The table lists the densities of states near the Fermi level of 14 crystals of space group Pmm2, as calculated with PBE in GPAW 26.7.0. Relaxation of the crystal structures had been carried out with PBEsol in advance. The mean atomic mass is not a calculated result but follows from the formula.

| crystal | DOS within 0.2 eV of the Fermi level (states/eV per atom) | mean atomic mass (u) |
|---|---|---|
| MnCo2Ni4Pt | 1.469 | 75.3 |
| NbMoN2 | 0.390 | 54.2 |
| CuAuPdSn | 0.381 | 121.4 |
| Ca2NbSnO6 | 0.240 | 38.8 |
| GeSn2Pb | 0.132 | 129.3 |
| CuHg3S4 | 0.401 | 99.2 |
| ZrW3Si4 | 0.420 | 94.4 |
| GaBiTe2H2 | 0.277 | 89.3 |
| MnCoNi6 | 1.167 | 58.3 |
| TaNbCN | 0.530 | 75.0 |
| AlCu6Ge | 0.276 | 60.1 |
| Co3Au3Sn2 | 1.079 | 125.6 |
| NiPdSiGe | 0.294 | 66.5 |
| WMoN2 | 0.516 | 77.0 |

Among the crystals listed, the density of states near the Fermi level is highest for MnCo2Ni4Pt at 1.469 states/eV per atom and lowest for GeSn2Pb at 0.132 states/eV per atom. Sorting by the mean atomic mass does not bring the density of states near the Fermi level into any recognisable order. MnCo2Ni4Pt and TaNbCN have nearly the same mean atomic mass (75.3 u and 75.0 u), but their density of states near the Fermi level differs clearly (1.469 states/eV per atom and 0.530 states/eV per atom). For the 3 crystals that contain cobalt, the density of states near the Fermi level averages 1.238 states/eV per atom. The remaining crystals average 0.351 states/eV per atom.